This table reports calculated change in volume per atom and gap between filled and empty levels for 10 point defects in crystals that contain silicon. All values come from HSE06 calculations performed in the unnamed code.

<table>
<tr><th>crystal</th><th>crystal structure</th><th>defect</th><th>change in volume (%)</th><th>gap between filled and empty levels (eV)</th></tr>
<tr><td>SiS2</td><td>I-42d</td><td>Sn-doped, cell of 48 atoms</td><td>1.8</td><td>3.947</td></tr>
<tr><td>SiC</td><td>zinc blende</td><td>Fe-doped, cell of 54 atoms</td><td>0.1</td><td>1.938</td></tr>
<tr><td>Si3N4</td><td>P31c</td><td>Pt-doped, cell of 28 atoms</td><td>2.8</td><td>1.659</td></tr>
<tr><td>ZnAg2SiO4</td><td>Pc</td><td>Au-doped, cell of 32 atoms</td><td>1.9</td><td>1.169</td></tr>
<tr><td>Si</td><td>Cmcm</td><td>Fe-doped, cell of 36 atoms</td><td>-0.6</td><td>0.807</td></tr>
<tr><td>Ca3SiO</td><td>Imma</td><td>8.33% S</td><td>2.9</td><td>0.734</td></tr>
<tr><td>WSi2</td><td>P6_222</td><td>5.56% As</td><td>1.2</td><td>0.000</td></tr>
<tr><td>Cu2HgSiTe4</td><td>I-42m</td><td>Sb-doped, cell of 40 atoms</td><td>2.1</td><td>0.000</td></tr>
<tr><td>BaCuSi2P3</td><td>P2_1/m</td><td>Al-doped, cell of 28 atoms</td><td>0.3</td><td>0.000</td></tr>
<tr><td>InCuSiSe4</td><td>I-4</td><td>B-doped, cell of 35 atoms</td><td>-1.6</td><td>0.000</td></tr>
</table>

Ca3SiO with 8.33% S shows the largest change in volume per atom in the set, 2.9 %, while the smallest change in volume per atom, -1.6 %, is found for B-doped InCuSiSe4. No consistent tendency in the change in volume per atom can be read from the gap between filled and empty levels for this set of crystals.